**Calculated values: work function and density of states near the Fermi level of films with (100) faces**

The table below lists the work function and density of states near the Fermi level of 8 films with (100) faces, calculated with r2SCAN in the unnamed plane-wave code. Structural relaxation preceded the calculations and was carried out with PBE.

| crystal | crystal structure | film | work function (eV) | DOS within 0.2 eV of the Fermi level (states/eV per atom) |
|---|---|---|---|---|
| HfTi2(100) | C2/m | 21.2 Å | 3.419 | 1.1 |
| LaScTe(100) | – | 9 Å, Sc at the surface | 3.108 | 0.9 |
| FeCo(100) | Cmmm | 5.6 Å | 3.759 | 0.6 |
| Mn2AlSb(100) | P2_1 | 14.8 Å | 4.254 | 0.6 |
| Cu3SbSe4(100) | I-42m | 11.5 Å | 5.137 | 0.5 |
| TaWN2(100) | Imm2 | 7.3 Å | 4.701 | 0.4 |
| ZrGa3(100) | I4/mmm | 10.0 Å | 4.100 | 0.4 |
| AlAu(100) | P2_1/m | 19.1 Å | 4.330 | 0.3 |

Among these crystals, Cu3SbSe4(100) shows the largest work function (5.137 eV), while LaScTe(100) shows the smallest (3.108 eV). There is a general tendency for the density of states near the Fermi level to be lower when the work function is larger. Against this tendency, the density of states near the Fermi level of Cu3SbSe4(100) is higher than that of AlAu(100), 0.5 states/eV per atom as opposed to 0.3 states/eV per atom, even though Cu3SbSe4(100) has the larger work function of the two (5.137 eV as opposed to 4.330 eV).